We calculated the distance to the site's neighbours and change in volume per atom of 9 phosphorus-doped crystals with PBEsol, using VASP 6.6.1. The table collects the results.

| crystal | crystal structure | defect | mean distance to neighbours (Å) | change in volume (%) |
|---|---|---|---|---|
| Mg2SeS | C2/m | P-doped, −2.4% biaxial strain in the (11-20) plane, cell of 36 atoms | 2.61 | 0.801 |
| In4CN3 | Pm-3m | P-doped, cell of 32 atoms | 2.51 | 3.182 |
| Cd4TeSeS2 | I-42m | P-doped, cell of 32 atoms | 2.49 | -2.102 |
| Mg2Ag2CO | R3m | P-doped, −0.8% biaxial strain in the (0001) plane, cell of 24 atoms | 2.47 | 2.372 |
| Hg2TeS | R3m | P-doped, cell of 28 atoms | 2.47 | -0.839 |
| NbC | I4/mmm | P-doped, +1.6% biaxial strain in the (001) plane, cell of 32 atoms | 2.42 | 1.305 |
| Al2CS | R3m | P-doped, cell of 28 atoms | 2.33 | 3.091 |
| Ga3InN4 | P3m1 | P-doped, cell of 32 atoms | 2.30 | 3.678 |
| NiS2 | Pa-3 | P-doped, cell of 24 atoms | 2.25 | -0.342 |

The distance to the site's neighbours ranges from 2.25 Å for P-doped NiS2 up to 2.61 Å for P-doped Mg2SeS. No clear link between the change in volume per atom and the distance to the site's neighbours shows up in these rows.